## Table of minimum direct gaps: crystals of three elements

Here we compare 12 crystals of three elements by their minimum direct gaps. The values are not measured but calculated, with revPBE in GPAW. The crystal structures had been relaxed beforehand with another method, PBE. The mean atomic mass needs no calculation of this kind, since it follows from the formula alone.

\begin{tabular}{lrr}
\hline
crystal & mean atomic mass (u) & minimum direct gap (eV) \\
\hline
HgPbS2 (I4/mcm) & 118.0 & 0.291 \\
CdPbS2 (I4/mcm) & 95.9 & 0.202 \\
TiPtSi (half-Heusler) & 90.3 & 1.760 \\
In2BrCl (P4/mmm) & 86.2 & 1.184 \\
Y2MgSe4 (spinel) & 74.0 & 1.418 \\
Cd2SnO4 (Imma) & 58.2 & 0.326 \\
Sc2Se2S (P-6m2) & 56.0 & 1.227 \\
CaLiAs (P-62m) & 40.6 & 1.318 \\
CaSO4 (F-43m) & 22.7 & 5.050 \\
V3B3N8 (Pm) & 21.2 & 0.811 \\
Si2CO6 (C222) & 18.2 & 6.260 \\
BeSO4 (F-43m) & 17.5 & 6.318 \\
\hline
\end{tabular}

Of all the crystals listed, BeSO4 has the largest minimum direct gap (6.318 eV) and CdPbS2 the smallest (0.202 eV). By and large, the mean atomic mass falls as the minimum direct gap rises in this table, so that a larger minimum direct gap usually means a lower mean atomic mass.

The tendency has exceptions. One is TiPtSi, which has a larger minimum direct gap than V3B3N8 (1.760 eV against 0.811 eV) but a mean atomic mass of 90.3 u, higher than the 21.2 u of V3B3N8. Among the crystals listed, 4 contain oxygen. Their minimum direct gap averages 4.489 eV, compared with 1.026 eV for the others.